**Calculated distance to the site's neighbours, substitution energy and change in volume per atom of point defects in crystals that contain rhodium**

The table lists 9 point defects in crystals that contain rhodium with their distance to the site's neighbours, substitution energy and change in volume per atom, all calculated with SevenNet-l3i5 in SevenNet 0.13.0.

```
crystal	crystal structure	defect	mean distance to neighbours (Å)	substitution energy (eV)	change in volume (%)
Li4RhH4	I4/m	F-doped, cell of 36 atoms	1.8762	-3.5	2.025
BaRh2	cubic Laves	La-doped, cell of 24 atoms	3.2689	-1.6	-1.218
Pt2Rh	CdI2 type	Pd-doped, +1.5% biaxial strain in the (0001) plane, cell of 27 atoms	2.7968	0.0	-0.003
Al4CuRh	I422	Mn-doped, cell of 24 atoms	2.5261	0.2	0.153
VRh	P4/mmm	Mo-doped, cell of 32 atoms	2.7060	0.3	0.561
ThRh2Si2	I4/mmm	Ga-doped, cell of 25 atoms	2.5391	0.5	0.803
Ti2Rh	I4/mmm	Mn-doped, cell of 27 atoms	2.8896	0.7	-0.870
LaRh3B	Pm-3m	C-doped, cell of 40 atoms	2.0809	1.4	-0.062
RhO2	P4_2/mnm	N-doped, cell of 24 atoms	1.9436	3.2	0.733
```

The change in volume per atom and the distance to the site's neighbours tend to run against each other. A larger change in volume per atom usually comes with a smaller distance to the site's neighbours. Mo-doped VRh and C-doped LaRh3B go the other way. Although the change in volume per atom of Mo-doped VRh is larger (0.561 % versus -0.062 %), its distance to the site's neighbours of 2.7060 Å is larger than the 2.0809 Å found for C-doped LaRh3B. Of the crystals in the table, La-doped BaRh2 has the largest distance to the site's neighbours, 3.2689 Å, and F-doped Li4RhH4 the smallest, 1.8762 Å. Defect energies are given for neutral defects, with atoms exchanged with the pure elements.